## Results for crystals of space group R3m: minimum direct gaps

We calculate minimum direct gaps for 10 crystals of space group R3m with optB86b-vdW, running VASP, and list the results below. Before these calculations, another method, r2SCAN, relaxes the crystal structures. Mean atomic mass needs no calculation. The formula fixes it.

\begin{tabular}{lrr}
\hline
crystal & minimum direct gap (eV) & mean atomic mass (u) \\
\hline
GaAlN2 & 2.753 & 31.18 \\
Mg4CdSe2S3 & 2.104 & 46.38 \\
ScZnInO4 & 1.841 & 41.31 \\
AlGa3P4 & 1.723 & 45.01 \\
YSc2AlN4 & 1.327 & 32.73 \\
Zn4CdSe2S3 & 1.240 & 62.81 \\
Ti2Pt2SiGe & 1.190 & 97.77 \\
Lu2YAlN4 & 1.139 & 65.23 \\
Cd5Se2S3 & 0.599 & 81.62 \\
ZnHgS2 & 0.335 & 82.52 \\
\hline
\end{tabular}

The minimum direct gap is largest for GaAlN2 (2.753 eV) and smallest for ZnHgS2 (0.335 eV). We see a general tendency for a higher mean atomic mass to go with a smaller minimum direct gap. Mg4CdSe2S3 and YSc2AlN4 do not fit the tendency. With the higher mean atomic mass (46.38 u against 32.73 u), Mg4CdSe2S3 still has the larger minimum direct gap (2.104 eV against 1.327 eV).